### Films with (100) faces: work function and density of states near the Fermi level

Listed here are 15 films with (100) faces with their work function and density of states near the Fermi level, all calculated with LDA using CP2K. The geometries were taken from an earlier relaxation with PBE.

```json
[
  {"crystal": "TiMo3CN(100)", "crystal structure": "Imm2", "film": "8.5 Å", "work function (eV)": 4.30, "DOS within 0.2 eV of the Fermi level (states/eV per atom)": 0.792},
  {"crystal": "Ti4O5(100)", "crystal structure": "I4/m", "film": "10.0 Å", "work function (eV)": 2.76, "DOS within 0.2 eV of the Fermi level (states/eV per atom)": 0.380},
  {"crystal": "ZrTiSi2(100)", "crystal structure": "Pmn2_1", "film": "3.7 Å", "work function (eV)": 4.28, "DOS within 0.2 eV of the Fermi level (states/eV per atom)": 0.761},
  {"crystal": "AlCu(100)", "crystal structure": "C2/m", "film": "8.6 Å", "work function (eV)": 4.68, "DOS within 0.2 eV of the Fermi level (states/eV per atom)": 0.301},
  {"crystal": "CoCuSi2(100)", "crystal structure": "Pmn2_1", "film": "6.8 Å", "work function (eV)": 4.93, "DOS within 0.2 eV of the Fermi level (states/eV per atom)": 0.548},
  {"crystal": "MoSiGe(100)", "crystal structure": "I4mm", "film": "4.9 Å", "work function (eV)": 5.02, "DOS within 0.2 eV of the Fermi level (states/eV per atom)": 0.553},
  {"crystal": "ZrAl3(100)", "crystal structure": "I4/mmm", "film": "6.0 Å", "work function (eV)": 4.46, "DOS within 0.2 eV of the Fermi level (states/eV per atom)": 0.724},
  {"crystal": "Cd2SnTe3(100)", "crystal structure": "I4/mmm", "film": "6.6 Å", "work function (eV)": 4.83, "DOS within 0.2 eV of the Fermi level (states/eV per atom)": 0.406},
  {"crystal": "ZnCu2(100)", "crystal structure": "C2/m", "film": "3.9 Å", "work function (eV)": 4.36, "DOS within 0.2 eV of the Fermi level (states/eV per atom)": 0.326},
  {"crystal": "Co2NiSi6(100)", "crystal structure": "Immm", "film": "3.8 Å", "work function (eV)": 4.87, "DOS within 0.2 eV of the Fermi level (states/eV per atom)": 0.536},
  {"crystal": "Ti4CN(100)", "crystal structure": "C2/m", "film": "8.9 Å", "work function (eV)": 4.07, "DOS within 0.2 eV of the Fermi level (states/eV per atom)": 0.881},
  {"crystal": "VNi2(100)", "crystal structure": "Immm", "film": "3.8 Å", "work function (eV)": 4.69, "DOS within 0.2 eV of the Fermi level (states/eV per atom)": 1.573},
  {"crystal": "Ca3Al2GaSb(100)", "crystal structure": "Imm2", "film": "6.5 Å", "work function (eV)": 3.66, "DOS within 0.2 eV of the Fermi level (states/eV per atom)": 0.444},
  {"crystal": "CoNiSiGe(100)", "crystal structure": "P2_1", "film": "13.7 Å", "work function (eV)": 4.71, "DOS within 0.2 eV of the Fermi level (states/eV per atom)": 0.455},
  {"crystal": "CoNiSi4(100)", "crystal structure": "Pmmn", "film": "7.6 Å", "work function (eV)": 5.15, "DOS within 0.2 eV of the Fermi level (states/eV per atom)": 0.432}
]
```

In this table the density of states near the Fermi level and the work function show no clear relation. At 1.573 states/eV per atom, the density of states near the Fermi level of VNi2(100) is the highest in the table. The density of states near the Fermi level of AlCu(100), at 0.301 states/eV per atom, is the lowest.